**Table of densities of states near the Fermi level for crystals that contain niobium**

The table contains 7 crystals that contain niobium together with their densities of states near the Fermi level, which were calculated with WC in FLEUR. All crystals had first been relaxed with r2SCAN, and these structures were then used for the calculations. The mean atomic mass in the table was not a result of the calculations but followed directly from the formula of each crystal.

| crystal | structure | DOS within 0.2 eV of the Fermi level (states/eV per atom) | mean atomic mass (u) |
|---|---|---|---|
| Sr2ZrNbO6 | P4/mmm | 0.207 | 45.54 |
| Ba2TiNbO6 | P4/mmm | 0.209 | 51.14 |
| NbPb2O4 | I4/mmm | 0.381 | 81.61 |
| ZrNb2CN2 | I4/mmm | 0.392 | 52.84 |
| Nb4CN3 | Cmmm | 0.398 | 53.21 |
| NbMo5 | P4/mmm | 0.572 | 95.44 |
| Nb7Ru | I4/mmm | 0.822 | 93.93 |

When the crystals were compared, those with a higher density of states near the Fermi level mostly also had a higher mean atomic mass. This did not hold for ZrNb2CN2 and NbPb2O4. The density of states near the Fermi level of ZrNb2CN2 was higher, 0.392 states/eV per atom against 0.381 states/eV per atom, yet its mean atomic mass was lower, 52.84 u against 81.61 u.

Splitting the table into the 3 crystals that contain oxygen and the rest gave a mean density of states near the Fermi level of 0.266 states/eV per atom for the first group and 0.546 states/eV per atom for the second. The density of states near the Fermi level ranged from 0.207 states/eV per atom for Sr2ZrNbO6 to 0.822 states/eV per atom for Nb7Ru.